Results for films with (010) faces: band gap, electron affinity and ionisation energy

Entries: 18 films with (010) faces. Columns: band gap, electron affinity and ionisation energy, as calculated with PBE0@PBE in GPAW. Structures were relaxed beforehand with LDA.

```
crystal          crystal structure                     film  band gap (eV)  electron affinity (eV)  ionisation energy (eV)
SrLiSb(010)                   Pnma                    7.1 Å           2.41                    1.63                    4.04
ZrO2(010)                   P2_1/c                    5.2 Å           4.31                    0.98                    5.29
Li2TaNbN4(010)                C2/m                    7.6 Å           2.44                    2.87                    5.31
MgZn2TeS2(010)                   –  12 Å, Te at the surface           2.78                    2.62                    5.40
Al3Sb2As(010)                 Imm2                    6.3 Å           1.27                    4.54                    5.82
ZnCd2Te2S(010)                Imm2                    8.6 Å           2.53                    3.40                    5.93
Ga3AlAs4(010)                   Cm                    7.9 Å           2.73                    3.26                    5.98
ZnCd2Te2Se(010)               Imm2                    4.3 Å           3.09                    2.91                    6.00
Al3GaSbAs3(010)                 Cm                    4.1 Å           2.99                    3.13                    6.12
ZnCdHgS3(010)                 Imm2                    5.9 Å           3.12                    3.52                    6.64
GeSe2(010)                    Fdd2                   15.5 Å           3.02                    3.68                    6.71
Si2GeN4(010)                P2_1/m                    4.4 Å           2.68                    4.42                    7.11
MgZn2S3(010)                     –   12 Å, S at the surface           4.62                    2.55                    7.17
Ta2O5(010)                    Cmmm                   13.0 Å           3.48                    3.70                    7.18
Ga2S3(010)                      Cc                    6.3 Å           3.78                    3.69                    7.47
ZrHfO4(010)                   Pmmn                    3.5 Å           6.24                    1.30                    7.53
SnSiO4(010)                   Cmmm                   15.9 Å           4.24                    4.57                    8.81
YTaO4(010)                    P2/c                    5.4 Å           7.48                    1.78                    9.26
```

The band gap ranges from 1.27 eV for Al3Sb2As(010) to 7.48 eV for YTaO4(010). In most cases a larger band gap comes with a higher ionisation energy. Not every pair follows this. For ZrO2(010) the band gap is 4.31 eV, for Si2GeN4(010) it is 2.68 eV, yet the ionisation energy of ZrO2(010), at 5.29 eV, is lower than the 7.11 eV of Si2GeN4(010).